### Volume per atom, density and formation energy of crystals of three elements

The table holds calculated volume per atom, density and formation energy for 8 crystals of three elements. The method was r2SCAN+SOC, and the program was the unnamed code. The mean atomic mass was worked out from the formula. It is not a result of the calculations.

| crystal | volume per atom (Å³) | density (g/cm³) | mean atomic mass (u) | formation energy (eV/atom) |
|---|---|---|---|---|
| LaIrGe (I4_1md) | 22.68 | 9.854 | 134.6 | -0.9316 |
| TiZnPt2 (Heusler) | 14.92 | 14.005 | 125.9 | -0.7937 |
| LuTaN2 (P6_3/mmc) | 11.53 | 13.828 | 96.0 | -1.7250 |
| Ta3MoC4 (Pmmm) | 10.93 | 13.046 | 85.9 | -0.5229 |
| Ge2Sn3C (P3m1) | 24.37 | 5.830 | 85.6 | 0.4869 |
| TaSiP (P4/nmm) | 15.07 | 8.814 | 80.0 | -0.6518 |
| VMoGe4 (Cmmm) | 14.78 | 8.188 | 72.9 | -0.0876 |
| AlCuSn (Ima2) | 17.25 | 6.712 | 69.7 | 0.0599 |

- Of all the crystals, Ge2Sn3C has the highest formation energy. It is 0.4869 eV/atom. At the other end stands LuTaN2, with -1.7250 eV/atom.
- The density and the formation energy mostly move in opposite ways. A crystal with a higher density usually has a lower formation energy.
- Compare TiZnPt2 and LaIrGe. The density is higher for TiZnPt2, 14.005 g/cm³ against 9.854 g/cm³. Still, the formation energy of TiZnPt2 is higher, -0.7937 eV/atom against -0.9316 eV/atom.